Crystals of space group P-4m2: formation energy, mean nearest-neighbour distance and band gap

I calculated the formation energy, mean nearest-neighbour distance and band gap for 8 crystals of space group P-4m2 with AM05, using VASP, and list the results below.

```
crystal     formation energy (eV/atom)  mean nearest-neighbour distance (Å)  band gap (eV)
Ti2Pt2SiGe                     −0.9274                                 2.54            0.9
Ga3CuP2S2                      −0.4689                                 2.31            0.8
Ga3CuP2Se2                     −0.4291                                 2.37            0.5
In3BP2N2                        0.0743                                 2.12            0.0
HfMoC2                          0.0996                                 2.04            0.0
Nb5VSn2                        −0.1860                                 2.67            0.0
MoSiC2                          0.4380                                 1.93            0.0
Ge3Sn                           0.0390                                 2.54            0.0
```

MoSiC2 has the highest formation energy in the table, at 0.4380 eV/atom, and Ti2Pt2SiGe the lowest, at −0.9274 eV/atom. Where the formation energy is higher, the band gap tends to be smaller.

These results say nothing about whether each crystal can actually be made. Some of them exist only on paper.